Here are 8 crystals that contain titanium with their density and mean nearest-neighbour distance, calculated with PBEsol using VASP 6.6.1. The mean atomic mass in the table is not a calculated result. It follows directly from the formula.

\begin{tabular}{lrrr}
\hline
crystal & mean atomic mass (u) & density (g/cm³) & mean nearest-neighbour distance (Å) \\
\hline
Ti2AlPt (I4/mmm) & 79 & 8.69 & 2.7079 \\
Zr4Ti4CuAg3 (I4mm) & 79 & 7.22 & 2.7961 \\
Ti3Al2W3C4 (P3m1) & 66 & 9.06 & 2.2112 \\
Zr2TiC3 (P-3m1) & 44 & 6.24 & 2.2628 \\
Ti3Mo2C2N3 (R3m) & 40 & 6.86 & 2.1117 \\
Sr4ZrTi3O12 (Pmmm) & 39 & 5.20 & 2.1025 \\
TiAlSi (Fdd2) & 34 & 3.79 & 2.6108 \\
TiCrN2 (Pmm2) & 32 & 6.20 & 2.0346 \\
\hline
\end{tabular}

Of all the crystals here, Zr4Ti4CuAg3 has the largest mean nearest-neighbour distance (2.7961 Å) and TiCrN2 the smallest (2.0346 Å). On the whole, the mean nearest-neighbour distance rises with the mean atomic mass in this table. Ti3Al2W3C4 and TiAlSi go the other way. The mean atomic mass is 66 u for Ti3Al2W3C4 and 34 u for TiAlSi, so higher for Ti3Al2W3C4, but the mean nearest-neighbour distance of Ti3Al2W3C4 is smaller, 2.2112 Å against 2.6108 Å.